The table below gives the minimum direct gaps of 8 crystals that contain molybdenum, as calculated with rSCAN in GPAW. The crystal structures had been relaxed with PBE+D3(BJ) before these calculations were made. The mean atomic mass is listed for reference. It follows from the formula and is not a result of the calculations.

```
crystal    structure  minimum direct gap (eV)  mean atomic mass (u)
Mo2TeSe3       P-3m1                    0.856                 92.74
Mo2Se3S         P3m1                    1.253                 76.81
W3MoSe5S3       P3m1                    1.323                 94.88
WMoSe4         P-3m1                    1.379                 99.28
MoSe2       P6_3/mmc                    1.532                 84.63
MoSeS          P-3m1                    1.660                 68.99
MoS2        P6_3/mmc                    1.784                 53.36
MoS2             R3m                    1.841                 53.36
```

Of all crystals listed, MoS2 (R3m) has the largest minimum direct gap, at 1.841 eV, and Mo2TeSe3 the smallest, at 0.856 eV. A tendency can be seen for the minimum direct gap to be smaller where the mean atomic mass is higher. Against this tendency, WMoSe4 has a higher mean atomic mass than Mo2TeSe3 (99.28 u against 92.74 u) and still a larger minimum direct gap (1.379 eV against 0.856 eV).